Computed mean nearest-neighbour distance and surface energy across films with (110) faces

This table brings together the mean nearest-neighbour distance and surface energy of 10 films with (110) faces. The numbers come from calculations with SevenNet-l3i5 in SevenNet.

| crystal | crystal structure | film | mean nearest-neighbour distance (Å) | surface energy (J/m²) |
|---|---|---|---|---|
| TiPtGe(110) | half-Heusler | 4.2 Å | 2.5333 | 1.4 |
| Ti2MnCo(110) | P4/mmm | 8.3 Å | 2.5246 | 1.8 |
| IrO2(110) | I4_1/amd | 5.5 Å | 1.9316 | 1.1 |
| TiCoBi(110) | half-Heusler | 6.3 Å | 2.5043 | 1.3 |
| GaCuSe2(110) | I-42d | 4.0 Å | 2.3610 | 0.3 |
| BeTe(110) | zinc blende | 6.0 Å | 2.3786 | 0.3 |
| FeCo2Ni(110) | P4/mmm | 3.5 Å | 2.3849 | 1.6 |
| ZnTe(110) | zinc blende | 8.7 Å | 2.6254 | 0.2 |
| LiMg2Ag(110) | Heusler | 9.4 Å | 2.8488 | 0.5 |
| TiVMnFe(110) | P4mm | 4.1 Å | 2.3940 | 2.2 |

There is no clear link between the mean nearest-neighbour distance and the surface energy in these results. Close in mean nearest-neighbour distance (2.3610 Å and 2.3849 Å), GaCuSe2(110) and FeCo2Ni(110) still end up well apart in surface energy (0.3 J/m² and 1.6 J/m²).